**Ionisation energy and band gap of films with (11-20) faces**

The table below lists the ionisation energy and band gap of 12 films with (11-20) faces, all calculated with RPBE in SIESTA. The atomic positions and cell shapes were taken from PBE relaxations done beforehand.

| crystal | crystal structure | film | ionisation energy (eV) | band gap (eV) |
|---|---|---|---|---|
| Zn5Se2S3(11-20) | R3m | 5.9 Å | 6.01 | 2.85 |
| Cd5Se4S(11-20) | R3m | 4.3 Å | 5.77 | 2.25 |
| Mg2ZnHgTe4(11-20) | R3m | 6.9 Å | 5.26 | 1.91 |
| AlGaPN(11-20) | P3m1 | 8.9 Å | 4.94 | 0.70 |
| ZnS(11-20) | P6_3mc | 5.8 Å | 6.15 | 3.14 |
| TiSiC2(11-20) | P6_3mc | 6.4 Å | 3.74 | 0.71 |
| Mg2Zn2HgTe5(11-20) | R3m | 9.1 Å | 5.36 | 1.85 |
| CdPbTe2(11-20) | R-3m | 9.0 Å | 4.62 | 0.85 |
| Ga2O3(11-20) | R-3 | 10.2 Å | 7.44 | 2.08 |
| In2SbAs(11-20) | R3m | 4.5 Å | 4.79 | 1.43 |
| YAlO3(11-20) | R-3c | 10.6 Å | 6.22 | 4.09 |
| Mg2ZnCdS4(11-20) | P3m1 | 4.0 Å | 6.22 | 3.37 |

At the top stands YAlO3(11-20), whose band gap of 4.09 eV is the largest in the table. At the other end lies AlGaPN(11-20), at 0.70 eV. Crystals with a higher ionisation energy tend to have a larger band gap as well. The rule does not hold for every pair. Ga2O3(11-20) has a higher ionisation energy than ZnS(11-20) (7.44 eV against 6.15 eV), yet a smaller band gap (2.08 eV against 3.14 eV). Comparing AlGaPN(11-20) with CdPbTe2(11-20) gives one more exception. The higher ionisation energy belongs to AlGaPN(11-20), at 4.94 eV against 4.62 eV, but its band gap of 0.70 eV is still smaller than the 0.85 eV of CdPbTe2(11-20). Splitting the table helps: the 4 entries that contain sulfur average 2.90 eV in band gap, the remaining ones 1.70 eV.